Listed below are 11 sulfur vacancies with their defect formation energy and maximum gap near the Fermi level, as calculated with PBEsol in Quantum ESPRESSO.

```
crystal,crystal structure,defect,defect formation energy (eV),max. gap near the Fermi level (eV)
MgZn2BeS4,R3m,"S vacancy (next to 3 Be and 1 Mg), cell of 31 atoms",4.62,0.89
Zn4CdS5,R3m,"S vacancy (site 2 of 5), cell of 29 atoms",3.80,1.59
Zn5Se2S3,R3m,"S vacancy (site 3 of 3), cell of 29 atoms",3.79,1.42
Zn2SeS,Cm,"S vacancy (site 1 of 3), cell of 35 atoms",3.63,1.86
Al2PbS4,Cccm,"S vacancy (site 2 of 2), cell of 27 atoms",3.31,1.71
Cd2TeS,P3m1,"S vacancy, −0.75% biaxial strain in the (0001) plane, cell of 35 atoms",2.71,0.46
Cd4Te2SeS,Pmm2,"S vacancy, cell of 31 atoms",2.56,1.07
In2CS,R3m,"S vacancy, cell of 27 atoms",2.38,0.31
Sr2SnS4,Ama2,"S vacancy (3-fold site), cell of 27 atoms",1.49,2.04
MgS,rock salt,"S vacancy, cell of 31 atoms",1.25,1.29
SiS2,I-42d,"S vacancy, cell of 23 atoms",1.22,2.67
```

Of the crystals listed, the S vacancy in SiS2 had the largest maximum gap near the Fermi level, 2.67 eV, and the S vacancy in In2CS had the smallest maximum gap near the Fermi level, 0.31 eV. Between the defect formation energy and the maximum gap near the Fermi level, the table revealed no consistent tendency. Each defect was neutral, and its energy was referred to atoms exchanged with the pure elements.